We calculated bulk modulus and mean nearest-neighbour distance for 12 elemental crystals with AM05, using SIESTA. The table gives the results.

```
crystal        bulk modulus (GPa)  mean nearest-neighbour distance (Å)
Na (bcc)                      9.6                               3.6252
La (fcc)                     27.9                               3.6748
Sn (diamond)                 40.5                               2.8503
Sn (P6_3/mmc)                40.9                               2.8472
Sc (bcc)                     58.2                               3.1476
Si (Cmcm)                    81.5                               2.3474
Ta (bcc)                    212.5                               2.8414
Co (fcc)                    233.8                               2.4487
Mo (bcc)                    283.2                               2.7115
W (bcc)                     336.8                               2.7334
C (diamond)                 435.8                               1.5429
C (P6_3/mmc)                450.3                               1.5433
```

La has the largest mean nearest-neighbour distance in the table, 3.6748 Å. The smallest mean nearest-neighbour distance, 1.5429 Å, belongs to C (diamond). The mean nearest-neighbour distance and the bulk modulus largely run against each other: a larger mean nearest-neighbour distance usually comes with a lower bulk modulus. Against this tendency, W has a larger mean nearest-neighbour distance than Si (2.7334 Å against 2.3474 Å) and still a higher bulk modulus (336.8 GPa against 81.5 GPa).